Calculated distance to the site's neighbours and change in volume per atom for arsenic-doped crystals

The table below lists the distance to the site's neighbours and change in volume per atom of 15 arsenic-doped crystals, all calculated with r2SCAN+D3(BJ) in the unnamed plane-wave code.

```
crystal    crystal structure                      defect  mean distance to neighbours (Å)  change in volume (%)
LaGaS2O                 Pbcm  As-doped, cell of 40 atoms                             2.32                 4.194
BaSi2                 P4_332  As-doped, cell of 24 atoms                             2.58                 1.100
TaW2MoS8                Pmm2  As-doped, cell of 24 atoms                             2.58                 0.773
SiGe6Sn5                P31m  As-doped, cell of 36 atoms                             2.66                 0.757
WMoSe2S2                P3m1  As-doped, cell of 36 atoms                             2.52                -0.024
ZrHf2S6                P-3m1  As-doped, cell of 36 atoms                             2.70                -0.295
TaSe2                  P-6m2  As-doped, cell of 36 atoms                             2.55                -0.532
SbTe                   P-3m1  As-doped, cell of 48 atoms                             3.00                -0.582
ZrTiSe2S2               P3m1  As-doped, cell of 24 atoms                             2.54                -0.620
SiTe2              CdI2 type  As-doped, cell of 54 atoms                             2.48                -0.813
BaTe               CsCl type  As-doped, cell of 32 atoms                             3.56                -0.899
Bi2Te2S                 R-3m  As-doped, cell of 35 atoms                             2.95                -0.911
Hf2PtS6                P-3m1  As-doped, cell of 36 atoms                             2.64                -1.133
PdPt5Se12               C2/m  As-doped, cell of 36 atoms                             2.47                -1.579
WMo2SnTe8                 Pm  As-doped, cell of 24 atoms                             2.57                -1.607
```

The change in volume per atom and the distance to the site's neighbours do not appear to be connected in any evident way here. No crystal in the table exceeds As-doped LaGaS2O in change in volume per atom, which reaches 4.194 % there, and none falls below As-doped WMo2SnTe8, at -1.607 %.